The table lists the mean nearest-neighbour distance, bulk modulus and minimum direct gap of 6 crystals that contain germanium. All values were calculated with GFN1-xTB in tblite 0.8.0.

| crystal | structure | mean nearest-neighbour distance (Å) | bulk modulus (GPa) | minimum direct gap (eV) |
|---|---|---|---|---|
| SiGe | Pmm2 | 2.453 | 76 | 0.28 |
| SiGe | Pmc2_1 | 2.445 | 78 | 0.44 |
| Si5Ge3 | P-43m | 2.437 | 79 | 0.25 |
| GeC | wurtzite | 2.005 | 160 | 2.98 |
| GeSiC2 | P-4m2 | 1.951 | 184 | 3.14 |
| ZrSi4GeN8 | F-43m | 1.928 | 204 | 2.03 |

Among these crystals, SiGe (Pmm2) has the largest mean nearest-neighbour distance (2.453 Å) and ZrSi4GeN8 the smallest mean nearest-neighbour distance (1.928 Å). The order by mean nearest-neighbour distance is the order by bulk modulus turned around, for every crystal in the table.